This section treats 9 crystals with the half-Heusler structure. The table gives their lattice parameter a, minimum optical phonon frequency, maximum zone-centre phonon frequency without LO shift and minimum direct gap, each computed with AM05 in SIESTA.

```
crystal  a (Å)  min. optical phonon at Γ (cm⁻¹)  max. phonon at Γ, no LO shift (cm⁻¹)  minimum direct gap (eV)
LiZnN     4.87                            389.3                                 527.2                     0.69
LiZnP     5.70                            245.4                                 389.4                     1.72
VCoSi     5.37                            313.3                                 382.1                     1.04
LiZnAs    5.93                            199.8                                 350.3                     0.68
LiZnSb    6.35                            151.7                                 286.3                     0.78
TiPtGe    5.93                            193.4                                 243.3                     1.80
ZrPtGe    6.14                            182.9                                 217.5                     1.90
LuNiSb    6.17                            165.8                                 212.8                     1.29
HfPtGe    6.11                            170.5                                 178.7                     1.42
```

Among these crystals, LiZnSb has the largest lattice parameter a, 6.35 Å, and LiZnN the smallest, 4.87 Å. A larger lattice parameter a tends to go with a lower minimum optical phonon frequency in this table. Compare ZrPtGe with HfPtGe. The lattice parameter a of ZrPtGe is larger (6.14 Å against 6.11 Å), while its minimum optical phonon frequency is higher (182.9 cm⁻¹ against 170.5 cm⁻¹).